### Crystals of space group R-3 that contain carbon: band gaps

For this comparison I took 10 crystals of space group R-3 that contain carbon and calculated their band gaps with HSE06@PBE, using GPAW. The geometries were relaxed beforehand, using r2SCAN. The mean atomic mass is not a result of the calculations. I read it off the formula.

\begin{tabular}{lrr}
\hline
crystal & band gap (eV) & mean atomic mass (u) \\
\hline
CaZnC2O6 & 6.189 & 23 \\
MgAg2C2O6 & 3.130 & 33 \\
NaAuC2N2 & 2.098 & 45 \\
KAuC2N2 & 3.338 & 48 \\
C & 4.675 & 12 \\
Na2MgC2O6 & 6.660 & 17 \\
Li2MgC2O6 & 6.622 & 14 \\
MgCdC2S6 & 1.793 & 35 \\
ZnCdC2O6 & 5.225 & 30 \\
CsAuC2N2 & 4.312 & 64 \\
\hline
\end{tabular}

The largest band gap in the table belongs to Na2MgC2O6, at 6.660 eV, and the smallest to MgCdC2S6, at 1.793 eV. The mean atomic mass and the band gap largely move against each other: the higher the one, the smaller the other, as a rule.

The tendency does not hold for CsAuC2N2 compared with MgCdC2S6. Although the mean atomic mass of CsAuC2N2 is higher (64 u against 35 u), its band gap, 4.312 eV, is larger than the 1.793 eV of MgCdC2S6. If I separate the 5 crystals that contain oxygen from the others, their mean band gap comes to 5.565 eV, compared with 3.243 eV.